### Crystals of space group P-3m1: calculated degree of spin polarisation near the Fermi level, net spin moment per atom and density of states near the Fermi level

For 12 crystals of space group P-3m1 we collect here the degree of spin polarisation near the Fermi level, net spin moment per atom and density of states near the Fermi level, obtained from calculations with PBE in GPAW. Before these calculations, all structures were relaxed with PBEsol.

<table>
<tr><th>crystal</th><th>degree of spin polarisation (%)</th><th>net moment per atom (μB)</th><th>DOS within 0.2 eV of the Fermi level (states/eV per atom)</th></tr>
<tr><td>Ni2Pt</td><td>74.89</td><td>0.6</td><td>1.516</td></tr>
<tr><td>LuScMn2O6</td><td>23.02</td><td>0.8</td><td>0.130</td></tr>
<tr><td>CrPtTe2</td><td>5.84</td><td>0.8</td><td>0.636</td></tr>
<tr><td>MnFe3Co2</td><td>28.18</td><td>2.0</td><td>0.952</td></tr>
<tr><td>Co2Cu</td><td>53.61</td><td>1.0</td><td>0.718</td></tr>
<tr><td>NiPd</td><td>74.33</td><td>0.5</td><td>1.929</td></tr>
<tr><td>K2IrF6</td><td>99.22</td><td>0.1</td><td>0.757</td></tr>
<tr><td>CoCuPd</td><td>61.52</td><td>0.6</td><td>0.918</td></tr>
<tr><td>CrPtTe4</td><td>17.78</td><td>0.5</td><td>0.301</td></tr>
<tr><td>CoNiPd</td><td>71.32</td><td>0.9</td><td>1.206</td></tr>
<tr><td>NiCu</td><td>62.17</td><td>0.2</td><td>1.115</td></tr>
<tr><td>YScMn2O6</td><td>1.08</td><td>0.8</td><td>0.127</td></tr>
</table>

The degree of spin polarisation near the Fermi level spans a range from 1.08 % for YScMn2O6 to 99.22 % for K2IrF6. The density of states near the Fermi level and the degree of spin polarisation near the Fermi level broadly go together: where the density of states near the Fermi level is higher, the degree of spin polarisation near the Fermi level is usually higher as well. Compare CoNiPd with K2IrF6. Although CoNiPd has the higher density of states near the Fermi level (1.206 states/eV per atom versus 0.757 states/eV per atom), its degree of spin polarisation near the Fermi level of 71.32 % is lower than that of K2IrF6, which is 99.22 %. The pair of CrPtTe2 and LuScMn2O6 also runs against the trend. The density of states near the Fermi level of CrPtTe2 is higher, at 0.636 states/eV per atom compared with 0.130 states/eV per atom for LuScMn2O6, but its degree of spin polarisation near the Fermi level of 5.84 % is lower than the 23.02 % found for LuScMn2O6.